**Mean nearest-neighbour distance and density across crystals that contain tellurium**

We calculate the mean nearest-neighbour distance and density of 11 crystals that contain tellurium with PBE+D3(BJ) in the unnamed code and collect the values in the table below. We obtain the mean atomic mass from the formula, not from the calculations.

```
crystal                mean nearest-neighbour distance (Å)  density (g/cm³)  mean atomic mass (u)
ScBiTe3 (R3m)                                        2.948            6.837                   127
Ti2TeSeS2 (Pm)                                       2.481            4.907                    61
Bi3SbTe6 (Pm)                                        3.065            7.575                   151
Al3Ga5Te2Se3S3 (P3m1)                                2.453            4.295                    64
GaSbTeSe2 (R3m)                                      2.760            6.296                    95
Pt6Te6SeS5 (P31m)                                    2.569            9.815                   121
Zr2Te3Se (P-3m1)                                     2.833            6.367                   107
As2Te3 (C2/m)                                        2.746            6.444                   107
Bi2Te2S (R-3m)                                       3.010            7.645                   141
Ge4TeSeS6 (Pm)                                       2.449            4.572                    57
PdPtTe2Se2 (P2/m)                                    2.596            9.017                   119
```

The table shows a tendency for the mean atomic mass to increase with the mean nearest-neighbour distance. GaSbTeSe2 and Pt6Te6SeS5 go against this tendency: GaSbTeSe2 has the larger mean nearest-neighbour distance (2.760 Å against 2.569 Å), yet its mean atomic mass is lower (95 u against 121 u). The mean nearest-neighbour distance peaks at 3.065 Å for Bi3SbTe6 and bottoms out at 2.449 Å for Ge4TeSeS6.